Crystals that contain hafnium: shear modulus, elastic constant C11 and density

Using SevenNet-0 as implemented in SevenNet, the shear modulus, elastic constant C11 and density were calculated for 14 crystals that contain hafnium. The results are shown below.

| crystal | structure | shear modulus (GPa) | C11 (GPa) | density (g/cm³) |
|---|---|---|---|---|
| Zr2HfTiSe8 | P-4m2 | 18 | 120.9 | 6.2 |
| ZrHf3Se8 | P-4m2 | 17 | 122.7 | 7.4 |
| HfCu2Si2 | I4/mmm | 35 | 161.1 | 8.4 |
| HfCoPtSi2 | I-4m2 | 37 | 242.7 | 11.0 |
| HfGeO4 | P-42_1m | 100 | 255.6 | 7.8 |
| Hf2Co12P7 | P-6 | 58 | 295.1 | 8.7 |
| HfCrC2 | R-3m | 110 | 305.6 | 10.1 |
| HfO2 | I4_1/amd | 48 | 325.1 | 8.2 |
| HfSi2SnO8 | I-4m2 | 91 | 359.3 | 6.0 |
| ZrHfN2 | P-6m2 | 105 | 382.1 | 10.3 |
| Hf4C3O | R-3m | 108 | 384.7 | 12.9 |
| ZrHf2CN2 | I4mm | 115 | 388.2 | 11.1 |
| ZrHfTa2Nb2V2C8 | R3m | 109 | 417.2 | 9.5 |
| ZrHfMo4N6 | P-3m1 | 110 | 456.7 | 9.5 |

On the whole, a higher shear modulus goes with a higher elastic constant C11 in this table. Not every pair follows this. Although HfGeO4 has a higher shear modulus than HfO2 (100 GPa against 48 GPa), its elastic constant C11 is lower (255.6 GPa against 325.1 GPa).

The trend also fails for HfCrC2 and ZrHfN2: HfCrC2 has the higher shear modulus of the two (110 GPa against 105 GPa), but its elastic constant C11 is lower, 305.6 GPa compared with 382.1 GPa for ZrHfN2. A mean elastic constant C11 of 409.0 GPa is found for the 3 crystals that contain nitrogen, and one of 271.8 GPa for the rest. Of the crystals in the table, ZrHfMo4N6 has the highest elastic constant C11, 456.7 GPa, and Zr2HfTiSe8 the lowest, 120.9 GPa.